For 9 crystals of four elements we have calculated the estimated Vickers hardness, volume per atom and Debye temperature with PET-OMAD-S, using UPET, and the results are collected in the following table. The mean atomic mass listed in the table follows from the formula of each crystal and does not depend on the calculations.

| crystal | estimated Vickers hardness (GPa) | volume per atom (Å³) | mean atomic mass (u) | elastic Debye temperature (K) |
|---|---|---|---|---|
| AlGaIn3Sb5 (Cm) | 3.43 | 32.1 | 105.0 | 213.77 |
| Al2In4SbAs5 (Cm) | 3.97 | 27.3 | 84.1 | 250.24 |
| Al2GaSb2P (P3m1) | 4.49 | 25.8 | 66.4 | 296.16 |
| AlIn4BAs6 (P3m1) | 3.68 | 24.9 | 78.9 | 245.94 |
| Ga4In2As3P3 (Cm) | 5.30 | 23.1 | 68.9 | 309.85 |
| Al2Ga3InP6 (P3m1) | 5.95 | 21.1 | 47.0 | 391.85 |
| Si3Ge3SnC (Cm) | 7.68 | 19.3 | 54.1 | 407.52 |
| AlGaPN (P222_1) | 9.59 | 15.1 | 35.4 | 541.17 |
| Si2Ge3SnN8 (Pm) | 11.54 | 12.2 | 36.1 | 570.88 |

For every crystal in the table, its place in the ranking by Debye temperature matches its place in the ranking by estimated Vickers hardness.